**Films with (10-10) faces: mean nearest-neighbour distance, surface energy and minimum direct gap**

Here are 15 films with (10-10) faces. The columns show mean nearest-neighbour distance, surface energy and minimum direct gap. These are calculated values. The method is PBEsol, and the program is VASP.

```
crystal	crystal structure	film	mean nearest-neighbour distance (Å)	surface energy (J/m²)	minimum direct gap (eV)
BN(10-10)	wurtzite	13.2 Å	1.5181	2.297	4.586
TiSiC2(10-10)	P6_3mc	11.2 Å	1.8980	2.055	0.566
AlN(10-10)	P6_3/mmc	11.4 Å	1.8902	1.990	1.888
ScAl3In2N6(10-10)	P31m	4.9 Å	1.8937	1.707	1.111
Al2GaB3N6(10-10)	P31m	4.3 Å	1.5777	1.556	1.934
AlGaCu2O4(10-10)	P-3m1	12.6 Å	1.8653	0.889	1.446
GaP(10-10)	wurtzite	13.3 Å	2.3208	0.752	1.395
GaSb(10-10)	wurtzite	7.5 Å	2.6125	0.467	0.624
MgTe(10-10)	P6_3mc	11.8 Å	2.7268	0.414	1.916
ZnSe(10-10)	wurtzite	10.3 Å	2.3923	0.364	1.691
InSb(10-10)	wurtzite	4.0 Å	2.8036	0.356	1.384
ZnTe(10-10)	P6_422	6.2 Å	2.5741	0.317	1.333
CdHgS2(10-10)	P6_3mc	3.6 Å	2.4490	0.253	1.207
CdTe(10-10)	wurtzite	7.9 Å	2.7497	0.232	1.396
LiAgCl2(10-10)	R-3m	5.4 Å	2.4091	0.211	2.488
```

The top value of the mean nearest-neighbour distance belongs to InSb(10-10): 2.8036 Å. The bottom value belongs to BN(10-10): 1.5181 Å. A higher surface energy mostly goes with a smaller mean nearest-neighbour distance. The link is not strict. Not every pair fits. MgTe(10-10) has the higher surface energy, 0.414 J/m² compared with 0.211 J/m² for LiAgCl2(10-10). Its mean nearest-neighbour distance, 2.7268 Å, is larger than the 2.4091 Å of LiAgCl2(10-10). The same kind of exception appears with TiSiC2(10-10) and Al2GaB3N6(10-10). TiSiC2(10-10) has the higher surface energy of the two. It has 2.055 J/m², and Al2GaB3N6(10-10) has 1.556 J/m². The mean nearest-neighbour distance of TiSiC2(10-10) is nonetheless larger. TiSiC2(10-10) has 1.8980 Å, and Al2GaB3N6(10-10) has 1.5777 Å.